Calculated change in volume per atom and distance to the site's neighbours of point defects in crystals that contain copper

The table below lists the change in volume per atom and distance to the site's neighbours of 7 point defects in crystals that contain copper, all calculated with MACE-MPA-0 in MACE.

| crystal | crystal structure | defect | change in volume (%) | mean distance to neighbours (Å) |
|---|---|---|---|---|
| Cu2ZnSnSe4 | I-4 | Mo-doped, cell of 32 atoms | -1.248 | 2.45 |
| TiAlCu2 | Heusler | Mn-doped, cell of 32 atoms | -0.347 | 2.61 |
| GaCuSe2 | I-42d | Ru-doped, cell of 40 atoms | 0.343 | 2.45 |
| AlCu | NiAs type | Au-doped, cell of 36 atoms | 1.285 | 2.74 |
| CuPN2 | I-42d | 6.25% Mo | 1.369 | 1.94 |
| Cu2ZnSnS4 | Pmn2_1 | Cd-doped, cell of 32 atoms | 1.642 | 2.55 |
| Cu | fcc | 12.5% V | 4.120 | 2.61 |

In this table there is no clear relation between the distance to the site's neighbours and the change in volume per atom. The largest change in volume per atom in the table belongs to Cu with 12.5% V, at 4.120 %, and the smallest to Mo-doped Cu2ZnSnSe4, at -1.248 %.